# Computed values of volume per atom and density for crystals of space group P-4m2 that contain oxygen

Calculations with PET-OMAD-S in UPET were carried out for 17 crystals of space group P-4m2 that contain oxygen. The table gives the resulting volume per atom and density. Unlike the other columns, the mean atomic mass is not obtained from the calculations but from the composition.

```
crystal         volume per atom (Å³)  mean atomic mass (u)  density (g/cm³)
ZrHf3O8                        10.92                  62.9              9.6
Hf3GeO8                        10.70                  61.3              9.5
Hf3TiO8                        10.57                  59.3              9.3
MgHg3O4                        15.85                  86.3              9.0
LaTaO4                         12.55                  64.0              8.5
ZrHfO4                         10.98                  55.6              8.4
BiAsO4                         12.54                  58.0              7.7
ZrSnO4                         11.35                  45.7              6.7
GeSnO4                         10.65                  42.6              6.6
ZnCdO2                         13.80                  52.4              6.3
Zr3TiO8                        10.74                  37.5              5.8
Ba3SrCa2Mo2O12                 14.37                  48.2              5.6
ZrTiO4                         10.39                  33.8              5.4
Zn2SO                          15.14                  44.7              4.9
CaZnO2                         12.93                  34.4              4.4
MgZnO2                         11.87                  30.4              4.3
ZrTi3O8                        12.00                  30.2              4.2
```

There is a general tendency for the density to be higher in crystals whose mean atomic mass is higher. Comparing Ba3SrCa2Mo2O12 with GeSnO4 gives a counterexample. The mean atomic mass is higher for Ba3SrCa2Mo2O12 (48.2 u against 42.6 u), while the density is lower (5.6 g/cm³ against 6.6 g/cm³).

The lower density of Ba3SrCa2Mo2O12 despite its heavier atoms is explained by its volume per atom, which is 14.37 Å³, compared with 10.65 Å³ for GeSnO4. The comparison of MgHg3O4 with ZrHf3O8 gives one more exception. MgHg3O4 has the higher mean atomic mass (86.3 u, against 62.9 u for ZrHf3O8), while its density of 9.0 g/cm³ is nonetheless lower than the 9.6 g/cm³ found for ZrHf3O8. MgHg3O4 has heavier atoms than ZrHf3O8, yet it is less dense. The reason is the volume per atom, 15.85 Å³ for MgHg3O4 and 10.92 Å³ for ZrHf3O8, which outweighs the difference in mass. Taking the 4 crystals that contain hafnium as a group gives a mean density of 9.2 g/cm³, compared with 6.1 g/cm³ for the rest of the table. ZrHf3O8 shows the highest density, 9.6 g/cm³, whereas ZrTi3O8 shows the lowest, 4.2 g/cm³.